The 18 crystals of two elements in the table are listed with their density of states near the Fermi level and Fermi velocity. These were obtained from calculations with MS2 in VASP. The geometries come from an earlier relaxation with PBE. The column of mean atomic mass is derived from the formula and is not a result of the calculations.

```
crystal,structure,DOS within 0.2 eV of the Fermi level (states/eV per atom),mean atomic mass (u),mean Fermi velocity (×10⁵ m/s)
VSe,NiAs type,0.311,65,4.25
AuSn,NiAs type,0.329,158,11.34
PdBi2,I4/mmm,0.436,175,8.35
PtGe,zinc blende,0.436,134,9.22
NaIn,R-3m,0.456,69,9.16
WMo,CsCl type,0.491,140,6.32
W2Mo,Fmmm,0.494,155,7.32
WMo,P2_1/m,0.508,140,7.46
WMo,Cmmm,0.513,140,7.79
VP,NiAs type,0.600,41,2.48
CoRh,CsCl type,0.646,81,5.03
FePt2,P-3m1,0.712,149,5.41
WMo,R-3m,0.751,140,6.80
FeCo2,P-3m1,0.751,58,3.67
FePt3,Cu3Au type,0.907,160,3.90
TaRu,P4/mmm,0.993,141,4.91
Ti3Nb,Cu3Au type,1.475,59,3.46
Ti3Nb,I4/mmm,1.570,59,2.36
```

A higher Fermi velocity generally goes with a lower density of states near the Fermi level. WMo (Cmmm) and VSe run against this tendency. WMo (Cmmm) has the higher Fermi velocity, 7.79 ×10⁵ m/s against 4.25 ×10⁵ m/s, but its density of states near the Fermi level, 0.513 states/eV per atom, is higher than the 0.311 states/eV per atom of VSe. Likewise, TaRu has a higher Fermi velocity than VP (4.91 ×10⁵ m/s vs. 2.48 ×10⁵ m/s) and nevertheless a higher density of states near the Fermi level (0.993 states/eV per atom vs. 0.600 states/eV per atom). Highest value of Fermi velocity: AuSn, 11.34 ×10⁵ m/s. Lowest value: Ti3Nb (I4/mmm), 2.36 ×10⁵ m/s.